A table of density and volume per atom for crystals of four elements

We calculated the density and volume per atom of 15 crystals of four elements with PET-MAD-S 1.6, using UPET. The results are shown in the table below. The column with the mean atomic mass is different from the others, because it depends only on the formula and not on any calculation.

```
crystal      structure  mean atomic mass (u)  density (g/cm³)  volume per atom (Å³)
CdHgAsI            R3m                 128.7              6.3                  33.8
Cs4LiAgBi2        Amm2                 133.1              5.0                  44.5
Al7NiPt2Ru4       P4mm                  74.4              9.3                  13.3
TiCdCu2S4        I-42m                  52.0              4.3                  20.0
GeBi2Te2Se2       R-3m                 129.1              7.5                  28.6
MgCd3Se2S2          Cm                  72.9              4.6                  26.3
ZrSi3Ge2C2        Pmm2                  43.1              4.4                  16.1
Ti2VC2N           I4mm                  30.8              5.3                   9.6
AlGa3As3P           Cm                  61.5              4.6                  22.2
Ag3Bi2SbSe6      P-3m1                 111.4              7.5                  24.6
Rb3KCl2F2           Pm                  50.5              2.7                  30.6
Sc2Al3BN6           Cm                  22.1              3.4                  10.8
Na3In2CoO6        C2/m                  37.8              5.5                  11.3
NbCu3Se3S          R3m                  69.1              5.2                  22.2
TaNbV3Mn           R3m                  80.3              9.2                  14.6
```

The crystal with the largest volume per atom is Cs4LiAgBi2 (44.5 Å³), and the one with the smallest volume per atom is Ti2VC2N (9.6 Å³). In this table, a larger volume per atom mostly comes with a higher mean atomic mass. We should read this as a tendency, since not every pair of crystals follows it. One exception is given by Rb3KCl2F2 and TaNbV3Mn, with values of volume per atom of 30.6 Å³ and 14.6 Å³ and values of mean atomic mass of 50.5 u and 80.3 u. Here the crystal with the larger volume per atom, Rb3KCl2F2, has the lower mean atomic mass. We should add that whether every one of these crystals can be made is not something these calculations reveal. Some of them are only on paper.